What follows is a table of 9 crystals of four elements. For each, the minimum direct gap, mean nearest-neighbour distance and effective hole mass come from calculations with WC, carried out in SIESTA.

| crystal | structure | minimum direct gap (eV) | mean nearest-neighbour distance (Å) | hole mass (mₑ) |
|---|---|---|---|---|
| KYHf2S6 | Amm2 | 1.2 | 2.5713 | 0.792 |
| Mg2Zn3CdSe6 | P3m1 | 1.2 | 2.5069 | 0.403 |
| ScGa2InS6 | R3 | 1.3 | 2.4489 | 0.895 |
| Zn3CdHgS5 | R3m | 0.8 | 2.3867 | 0.355 |
| MgZn2CdS4 | P3m1 | 1.7 | 2.3788 | 0.517 |
| SrZr2PbO6 | Cmmm | 3.1 | 2.1955 | 0.518 |
| Ba2TiPbO6 | Fm-3m | 1.3 | 2.1730 | 1.179 |
| Ba3Ti2SnO9 | Cmmm | 2.4 | 2.1460 | 1.194 |
| ScAlGa2O6 | C2/m | 1.7 | 1.8654 | 1.095 |

The largest mean nearest-neighbour distance belongs to KYHf2S6 (2.5713 Å), while ScAlGa2O6 has the smallest (1.8654 Å). The minimum direct gap and the mean nearest-neighbour distance are broadly linked in an inverse way, in that crystals with a larger minimum direct gap mostly show a smaller mean nearest-neighbour distance.

Compare SrZr2PbO6 and ScAlGa2O6: the minimum direct gap is larger for SrZr2PbO6 (3.1 eV, against 1.7 eV), while the mean nearest-neighbour distance is larger (2.1955 Å, against 1.8654 Å). The tendency does not hold for MgZn2CdS4 and Ba2TiPbO6 either. Here MgZn2CdS4 is the crystal with the larger minimum direct gap, 1.7 eV as opposed to 1.3 eV, while its mean nearest-neighbour distance (2.3788 Å) is larger than that of Ba2TiPbO6 (2.1730 Å).